For 14 crystals of space group C2/m, the band gap, volume per atom and density were calculated with rSCAN using VASP and are given below. The mean atomic mass listed in the table is obtained from the formula alone.

\begin{tabular}{lrrrr}
\hline
crystal & mean atomic mass (u) & band gap (eV) & volume per atom (Å³) & density (g/cm³) \\
\hline
Li2AlGaO4 & 21.8 & 5.67 & 8.4 & 4.324 \\
MgTa2O6 & 53.6 & 4.93 & 12.3 & 7.230 \\
HfSi3O8 & 32.6 & 4.11 & 8.8 & 6.132 \\
GaInO3 & 46.5 & 2.10 & 11.5 & 6.693 \\
Mg2C3 & 16.9 & 1.82 & 10.7 & 2.617 \\
YSc6InN8 & 36.6 & 0.78 & 12.0 & 5.068 \\
Nb2As3 & 82.1 & 0.00 & 19.5 & 6.997 \\
Hf5N5O2 & 82.9 & 0.00 & 11.4 & 12.019 \\
Mg2Ge3 & 53.3 & 0.00 & 19.2 & 4.615 \\
Ni3Ag2Sn2 & 89.9 & 0.00 & 17.0 & 8.776 \\
In3Ag2Sn & 113.2 & 0.00 & 22.8 & 8.249 \\
Ti7NbN8 & 33.8 & 0.00 & 9.6 & 5.814 \\
Zr7NbN8 & 52.7 & 0.00 & 11.9 & 7.387 \\
Hf7NbN8 & 90.9 & 0.00 & 11.4 & 13.277 \\
\hline
\end{tabular}

In most cases, the density is higher where the mean atomic mass is higher. One departure is seen for Mg2Ge3, whose mean atomic mass of 53.3 u is higher than the 32.6 u of HfSi3O8, while its density of 4.615 g/cm³ is lower than the 6.132 g/cm³ of HfSi3O8. Because density is determined by mean atomic mass and volume per atom, the heavier atoms of Mg2Ge3 are outweighed by its larger volume per atom: 19.2 Å³, compared with 8.8 Å³ for HfSi3O8. Mg2Ge3 is therefore less dense than HfSi3O8. Nb2As3 and Zr7NbN8 constitute a further case that runs counter to the tendency. The mean atomic mass is higher for Nb2As3, at 82.1 u versus 52.7 u, whereas the density is lower for Nb2As3 (6.997 g/cm³) than for Zr7NbN8 (7.387 g/cm³). Although the atoms of Nb2As3 are heavier on average than those of Zr7NbN8, Nb2As3 is the less dense of the two. This is because its atoms take up more room, with a volume per atom of 19.5 Å³ compared with 11.9 Å³. Among the crystals listed, Hf7NbN8 has the highest density, at 13.277 g/cm³, and Mg2C3 the lowest, at 2.617 g/cm³.